## Calculated minimum direct gap, ionisation energy and electron affinity of films that contain oxygen

Listed below are the minimum direct gap, ionisation energy and electron affinity of 12 films that contain oxygen. All values were calculated at the HSEsol level, with VASP 6.6.1 used throughout. The crystal structures had been relaxed beforehand with PBE.

| crystal | crystal structure | film | minimum direct gap (eV) | ionisation energy (eV) | electron affinity (eV) |
|---|---|---|---|---|---|
| SiO2(0001) | P3_221 | 7.4 Å | 5.1 | 9.7 | 4.646 |
| GeO2(0001) | P3_121 | 7.7 Å | 4.2 | 9.6 | 5.421 |
| Ge2N2O(110) | – | 9 Å, N at the surface | 3.1 | 7.8 | 4.827 |
| ZrTiO4(001) | P2/c | 5.2 Å | 4.7 | 7.4 | 2.691 |
| CdPdO2(110) | Pmna | 5.3 Å | 2.2 | 6.2 | 4.122 |
| ZrO2(100) | P4_2/nmc | 9.1 Å | 4.5 | 6.1 | 1.779 |
| InCuO2(11-20) | P6_3/mmc | 8.4 Å | 1.4 | 5.5 | 4.113 |
| Ge6Sb2N4O3(110) | – | 9 Å, Sb at the surface | 1.7 | 5.3 | 4.450 |
| MgO(001) | Pm-3n | 6.6 Å | 1.7 | 5.1 | 3.512 |
| CuBiSeO(100) | P4/nmm | 7.9 Å | 1.2 | 4.9 | 3.742 |
| LaCuO2(11-20) | – | 8 Å, La at the surface | 3.6 | 4.9 | 1.362 |
| NaLaO2(110) | I4_1/amd | 8.5 Å | 2.9 | 4.3 | 1.459 |

A tendency is observed for the electron affinity to be larger where the ionisation energy is higher. A departure from this tendency is seen for ZrTiO4(001) and Ge6Sb2N4O3(110). Although the ionisation energy of ZrTiO4(001) (7.4 eV) is higher than that of Ge6Sb2N4O3(110) (5.3 eV), its electron affinity is smaller, at 2.691 eV against 4.450 eV. Although CdPdO2(110) and ZrO2(100) have almost equal ionisation energies (6.2 eV and 6.1 eV), a clear difference in the electron affinity is found, with 4.122 eV against 1.779 eV.